This table summarizes density and volume per atom of 9 crystals of space group Ia-3, as computed at the SevenNet-l3i5 level with SevenNet. Unlike the other columns, the mean atomic mass comes from the formula alone.

```json
[
  {"crystal": "Si", "density (g/cm³)": 2.53, "volume per atom (Å³)": 18.45, "mean atomic mass (u)": 28.1},
  {"crystal": "La2O3", "density (g/cm³)": 5.84, "volume per atom (Å³)": 18.53, "mean atomic mass (u)": 65.2},
  {"crystal": "Sn", "density (g/cm³)": 6.07, "volume per atom (Å³)": 32.48, "mean atomic mass (u)": 118.7},
  {"crystal": "Al2O3", "density (g/cm³)": 3.74, "volume per atom (Å³)": 9.05, "mean atomic mass (u)": 20.4},
  {"crystal": "C", "density (g/cm³)": 3.56, "volume per atom (Å³)": 5.61, "mean atomic mass (u)": 12.0},
  {"crystal": "Ge", "density (g/cm³)": 5.48, "volume per atom (Å³)": 22.00, "mean atomic mass (u)": 72.6},
  {"crystal": "In2O3", "density (g/cm³)": 6.75, "volume per atom (Å³)": 13.66, "mean atomic mass (u)": 55.5},
  {"crystal": "Lu2O3", "density (g/cm³)": 9.50, "volume per atom (Å³)": 13.92, "mean atomic mass (u)": 79.6},
  {"crystal": "Y2O3", "density (g/cm³)": 4.89, "volume per atom (Å³)": 15.33, "mean atomic mass (u)": 45.2}
]
```

A higher mean atomic mass mostly goes with a higher density, though not in every case. This does not hold for Ge and In2O3: Ge has the higher mean atomic mass (72.6 u against 55.5 u), but its density is lower (5.48 g/cm³ against 6.75 g/cm³). Ge is less dense than In2O3 despite its heavier atoms because each atom takes up more room, 22.00 Å³ against 13.66 Å³. Density is mean atomic mass divided by volume per atom, so the larger volume accounts for the difference. The highest density in the table belongs to Lu2O3 (9.50 g/cm³), the lowest to Si (2.53 g/cm³).